## Table of minimum optical phonon frequency and shear modulus for crystals that contain boron

The following table holds the minimum optical phonon frequency and shear modulus of 13 crystals that contain boron. The values come from calculations in MACE with MACE-MPA-0. The mean atomic mass requires no calculation. It is fixed by the formula.

```
crystal    structure  mean atomic mass (u)  min. optical phonon at Γ (cm⁻¹)  shear modulus (GPa)
Ga2InBSb4       P3m1                 94.01                               34                 22.8
Sr2HgB2O6       R-3m                 44.86                               53                 20.5
VMnB4           Pmmm                 24.85                              177                196.1
CaGeBP        P4/nmm                 38.62                               44                 21.0
SnPbB2O6         R-3                 44.35                               78                 46.4
FeCoNi2B2       Fmm2                 42.30                              113                115.9
Al2GaBSb4       Pmm2                 77.69                               53                 23.8
FeNiW4B4        C2/m                 89.31                              113                191.8
AlGa2BSb4         Pm                 83.03                               45                 26.2
LaNi3B2       P6/mmm                 56.10                              113                 84.4
TiFe3B4           Pm                 32.33                              142                139.3
FeCoB2          Imma                 34.10                              171                155.2
ScGaB2N4        Amm2                 24.04                              144                 61.0
```

In the table, the minimum optical phonon frequency of VMnB4 (177 cm⁻¹) is the highest, and that of Ga2InBSb4 (34 cm⁻¹) the lowest. Ordering the crystals by shear modulus shows that the minimum optical phonon frequency is generally higher where the shear modulus is higher.

FeNiW4B4 and ScGaB2N4 depart from this tendency. The shear modulus of FeNiW4B4 is higher (191.8 GPa against 61.0 GPa), but its minimum optical phonon frequency is lower (113 cm⁻¹ against 144 cm⁻¹). Splitting the table gives 3 crystals that contain antimony, with a mean minimum optical phonon frequency of 44 cm⁻¹. The other crystals average 115 cm⁻¹.